I ran rev-vdW-DF2 calculations in VASP 6.6.1 for 9 crystals that contain cadmium, and the table collects the resulting volume per atom and density.

| crystal | structure | volume per atom (Å³) | density (g/cm³) |
|---|---|---|---|
| InCd | CsCl type | 25.13 | 7.508 |
| Cd6SeS5 | P-4m2 | 26.10 | 4.845 |
| Cd2Sb2O5 | P-3m1 | 14.75 | 6.861 |
| CdAg2GeTe4 | I-42m | 32.33 | 5.850 |
| Cd2SeS | Amm2 | 23.48 | 5.939 |
| CdSnBr2O2 | P4mm | 19.55 | 5.986 |
| Cd3Sn5S8 | Fmm2 | 24.82 | 4.965 |
| InCd | Cmmm | 24.57 | 7.680 |
| Mg2CdSnO4 | P4mm | 14.31 | 4.987 |

The volumes per atom range from 14.31 Å³ for Mg2CdSnO4 up to 32.33 Å³ for CdAg2GeTe4. The volume per atom tells me little about the density here. The two do not seem to be related in any clear way. To get the density, take the mean atomic mass and divide it by the volume per atom. Working in u and Å³, the result times 1.6605 is the density in g/cm³.